Crystals that contain sulfur, band gaps

For 10 crystals that contain sulfur I calculated the band gaps with PBEsol, using CP2K 2026.2. The results are in the table below. Structure relaxation was done earlier with r2SCAN, and I kept those structures here. The mean atomic mass needs no calculation and follows directly from each formula.

| crystal | band gap (eV) | mean atomic mass (u) |
|---|---|---|
| MgPb3S4 (R-3m) | 0.162 | 96.77 |
| Zr6FeTeS (P-6) | 0.000 | 84.76 |
| Sc3Sb2S (P-3m1) | 0.000 | 68.41 |
| Nb3Ag2TeS6 (Amm2) | 0.000 | 67.87 |
| Ta2Nb4S15 (Cm) | 0.281 | 57.83 |
| TiSnS4 (Imma) | 0.000 | 49.14 |
| MgZn4S5 (R3m) | 2.033 | 44.61 |
| Na2SrSiS4 (P-42c) | 2.015 | 36.24 |
| GeS2O6 (P2_1/c) | 3.225 | 25.86 |
| Na2SO4 (Fddd) | 5.168 | 20.29 |

Crystals with a larger band gap mostly have a lower mean atomic mass, though not in every case. One exception is MgPb3S4: its band gap is larger than that of Nb3Ag2TeS6 (0.162 eV against 0.000 eV), yet its mean atomic mass is higher (96.77 u against 67.87 u).